Fermi velocity, density of states near the Fermi level and density of crystals of space group R-3m from calculation

The table lists the Fermi velocity, density of states near the Fermi level and density of 16 crystals of space group R-3m, calculated with PBE in Quantum ESPRESSO. The mean atomic mass is derived from the composition and does not depend on the calculations.

```
crystal  mean Fermi velocity (×10⁵ m/s)  DOS within 0.2 eV of the Fermi level (states/eV per atom)  density (g/cm³)  mean atomic mass (u)
NaVS2                             0.766                                                        1.1            3.144                  34.5
Y2C                               2.187                                                        0.9            4.566                  63.3
YSc                               2.611                                                        1.7            3.917                  66.9
Ti2N                              2.932                                                        0.8            4.829                  36.6
CoPtTe2                           2.991                                                        0.8            9.311                 127.3
Y2CN                              3.662                                                        0.7            5.420                  51.0
Ca2N                              4.619                                                        0.3            2.166                  31.4
In2CO                             4.805                                                        0.2            7.669                  64.4
In2TeO                            4.897                                                        0.4            7.042                  93.3
In2CN                             4.974                                                        0.4            7.844                  63.9
Cd2AsCl                           5.582                                                        0.2            5.626                  83.8
Al2SbP                            8.577                                                        0.4            4.315                  51.7
PdBi                              8.963                                                        0.5           11.620                 157.7
GaCd3                             9.300                                                        0.4            7.732                 101.7
MgPb                             11.619                                                        0.3            7.174                 115.8
SnPb                             12.634                                                        0.5            8.982                 163.0
```

In this set, Ca2N has the lowest density, 2.166 g/cm³, and PdBi the highest, 11.620 g/cm³. In general, the mean atomic mass is higher where the density is higher.

The tendency fails for Y2CN and YSc. Although Y2CN has the higher density, 5.420 g/cm³ against 3.917 g/cm³, its mean atomic mass of 51.0 u is lower than the 66.9 u of YSc. Density is mean atomic mass over volume per atom, so the larger volume per atom of YSc (28.373 Å³, against 15.612 Å³ for Y2CN) makes it the less dense crystal even though its atoms are heavier.